Calculated density, elastic constant C13, shear modulus and elastic constant C12 of crystals of space group P3m1 that contain sulfur

Here you find 21 crystals of space group P3m1 that contain sulfur with their density, elastic constant C13, shear modulus and elastic constant C12, all calculated with Stillinger-Weber using LAMMPS.

| crystal | density (g/cm³) | C13 (GPa) | shear modulus (GPa) | C12 (GPa) |
|---|---|---|---|---|
| Hg8Te4SeS3 | 8.066 | 37 | 16.03 | 39.4 |
| Hg4Se3S | 8.135 | 39 | 20.01 | 43.5 |
| CdHg7Te2S6 | 7.577 | 43 | 20.61 | 45.4 |
| Hg8Se3S5 | 7.932 | 44 | 21.98 | 48.6 |
| Zn3HgTe3S | 6.216 | 45 | 22.00 | 52.0 |
| Zn5HgS6 | 4.830 | 63 | 22.78 | 59.4 |
| Cd2Hg2TeS3 | 6.545 | 38 | 25.38 | 42.9 |
| Cd8Te4SeS3 | 5.570 | 30 | 25.71 | 31.6 |
| Zn4Hg4Te3SeS4 | 6.609 | 46 | 25.71 | 53.5 |
| CdHg4S5 | 7.120 | 46 | 27.21 | 49.7 |
| Zn5Hg3SeS7 | 5.795 | 61 | 28.17 | 64.4 |
| Cd6TeSe3S2 | 5.523 | 30 | 30.61 | 33.3 |
| ZnCdHg2S4 | 6.226 | 52 | 30.90 | 55.0 |
| Cd3HgSe2S2 | 6.000 | 34 | 31.78 | 38.6 |
| Zn3Te2S | 5.248 | 52 | 31.97 | 72.4 |
| Zn5HgTe3S3 | 5.568 | 53 | 32.29 | 75.4 |
| Cd6Se5S | 5.605 | 30 | 32.73 | 34.1 |
| ZnCd5Se4S2 | 5.397 | 32 | 33.59 | 37.3 |
| Zn7HgTe2S6 | 5.040 | 67 | 34.59 | 90.2 |
| Zn6Te2SeS3 | 4.888 | 66 | 35.44 | 89.1 |
| ZnCd2S3 | 4.651 | 43 | 40.11 | 45.3 |

The shear modulus ranges from 16.03 GPa for Hg8Te4SeS3 up to 40.11 GPa for ZnCd2S3. In most cases, the crystals whose density is higher are those whose shear modulus is lower. Not every pair fits. The shear modulus of Cd3HgSe2S2 is higher than that of Zn5HgS6 (31.78 GPa against 22.78 GPa), although the density of Cd3HgSe2S2 is higher (6.000 g/cm³ against 4.830 g/cm³). Another pair that breaks the pattern is ZnCdHg2S4 and Cd8Te4SeS3. Of the two, ZnCdHg2S4 has the higher density (6.226 g/cm³ against 5.570 g/cm³), but its shear modulus of 30.90 GPa is higher than the 25.71 GPa found for Cd8Te4SeS3. Among the 14 crystals that contain mercury, the shear modulus averages 25.67 GPa. The remaining crystals average 32.88 GPa.